Crystals of space group Imm2: minimum direct gaps

For 7 crystals of space group Imm2 we have calculated the minimum direct gaps with PBEsol+U, using VASP, and the results are collected in the following table. The crystal structures used here had been relaxed beforehand with r2SCAN. We should add that the mean atomic mass does not come from the calculations, since it is fixed by the chemical formula alone.

```
crystal    minimum direct gap (eV)  mean atomic mass (u)
ZnCdHgTe3                     0.22                126.86
Cu2GeTeS2                     0.70                 65.24
SnSiO4                        2.87                 35.13
SiGeO4                        4.24                 27.45
TiSiO4                        4.26                 23.32
HfSiO4                        4.91                 45.10
SiCO4                         5.55                 17.35
```

- We can see a general tendency here: where the mean atomic mass is higher, the minimum direct gap is mostly smaller.
- Looking closely, HfSiO4 and SiGeO4 do not fit the pattern. The mean atomic mass is 45.10 u for HfSiO4 and 27.45 u for SiGeO4, while the minimum direct gap is 4.91 eV for HfSiO4 and 4.24 eV for SiGeO4, so the minimum direct gap of HfSiO4 is larger.
- In the table, SiCO4 has the largest minimum direct gap and ZnCdHgTe3 the smallest, with values of 5.55 eV and 0.22 eV respectively.